## Point defects in crystals that contain molybdenum, computed maximum shift of a host atom, outward shift of the neighbours, defect formation energy and density of states near the Fermi level

Below are maximum shift of a host atom, outward shift of the neighbours, defect formation energy and density of states near the Fermi level of 8 point defects in crystals that contain molybdenum. The values come from PBEsol calculations run in VASP 6.6.1.

\begin{tabular}{lrrrrrr}
\hline
crystal & crystal structure & defect & max. shift of a host atom (Å) & mean outward shift of neighbours (Å) & defect formation energy (eV) & DOS within 0.4 eV of the Fermi level (states/eV per atom) \\
\hline
WMoSi4 & Cmmm & W-on-Mo antisite, cell of 36 atoms & 0.004 & 0.00 & 0.48 & 0.1 \\
W4MoC5 & Cm & C vacancy (site 4 of 5), cell of 29 atoms & 0.045 & 0.02 & 2.75 & 0.3 \\
Ti2Al12WMo & I4/mmm & W-on-Al antisite (next to 8 Al, 2 Mo and 2 W), cell of 32 atoms & 0.034 & -0.01 & 1.38 & 0.4 \\
Hf2NbMoN4 & P-6m2 & Mo-on-Hf antisite, cell of 32 atoms & 0.065 & -0.02 & 2.16 & 0.4 \\
TaWMo2P4 & Amm2 & W-on-Mo antisite (site 1 of 2), cell of 24 atoms & 0.005 & 0.00 & 0.45 & 0.4 \\
MoS3 & Imma & Mo-on-S antisite (3-fold site), cell of 32 atoms & 0.657 & -0.03 & 0.99 & 0.6 \\
TiAl4Mo & Amm2 & Al vacancy (site 2 of 4), −1\% biaxial strain in the (010) plane, cell of 35 atoms & 0.159 & -0.04 & 1.55 & 0.6 \\
Co4WMo & F-43m & Mo-on-Co antisite, cell of 24 atoms & 0.099 & 0.03 & 0.76 & 1.5 \\
\hline
\end{tabular}

The highest density of states near the Fermi level in the table belongs to the Mo-on-Co antisite in Co4WMo (1.5 states/eV per atom), the lowest to the W-on-Mo antisite in WMoSi4 (0.1 states/eV per atom). A higher density of states near the Fermi level generally goes with a larger maximum shift of a host atom, though not in every case. An exception: the W-on-Mo antisite in TaWMo2P4 has a higher density of states near the Fermi level than the C vacancy in W4MoC5 (0.4 states/eV per atom, 0.3 states/eV per atom), while its maximum shift of a host atom of 0.005 Å is smaller than the 0.045 Å of the C vacancy in W4MoC5.

Defects are neutral, and the pure elements serve as the source and sink for exchanged atoms.